**Computed density, Debye temperature and Poisson's ratio for crystals of space group P2/m**

The following table gives calculated values of density, Debye temperature and Poisson's ratio for 17 crystals of space group P2/m. The calculations were carried out in UPET at the PET-OMAD-S level.

| crystal | density (g/cm³) | elastic Debye temperature (K) | Poisson's ratio |
|---|---|---|---|
| CuAu3Sb4 | 10.7 | 165 | 0.3976 |
| TiMo2N3 | 8.0 | 481 | 0.3831 |
| Ag3RhSn4 | 8.7 | 184 | 0.3829 |
| Ag3PtSn4 | 9.4 | 179 | 0.3776 |
| PtSnTe4 | 8.4 | 167 | 0.3526 |
| NbW3 | 16.6 | 321 | 0.3320 |
| Ta2Pd5Ir5 | 17.5 | 371 | 0.2870 |
| Si5Pb | 4.3 | 339 | 0.2859 |
| Ge3TeSe2 | 6.1 | 263 | 0.2829 |
| HfTaNb2N4 | 11.7 | 551 | 0.2810 |
| Si3Ge | 3.2 | 469 | 0.2568 |
| YAlIn2N4 | 6.9 | 530 | 0.2561 |
| BaCaSi4 | 3.5 | 363 | 0.2524 |
| YAl2InN4 | 6.0 | 671 | 0.2403 |
| ScAl2InN4 | 5.6 | 767 | 0.2362 |
| BaNaSi4 | 3.2 | 368 | 0.2244 |
| YSc2N3 | 5.0 | 763 | 0.1949 |

Crystals with a higher Debye temperature tend to have a lower Poisson's ratio, although the trend is not strict. An exception to the trend appears when TiMo2N3 is compared with Ge3TeSe2. The Debye temperature of TiMo2N3, 481 K, is higher than that of Ge3TeSe2, 263 K, and still its Poisson's ratio is higher, 0.3831 against 0.2829. A second departure from this tendency appears for HfTaNb2N4 and BaNaSi4: although HfTaNb2N4 has the higher Debye temperature (551 K against 368 K), its Poisson's ratio of 0.2810 is higher than the 0.2244 found for BaNaSi4. At the upper end of the Poisson's ratio values stands CuAu3Sb4 with 0.3976, and at the lower end stands YSc2N3 with 0.1949.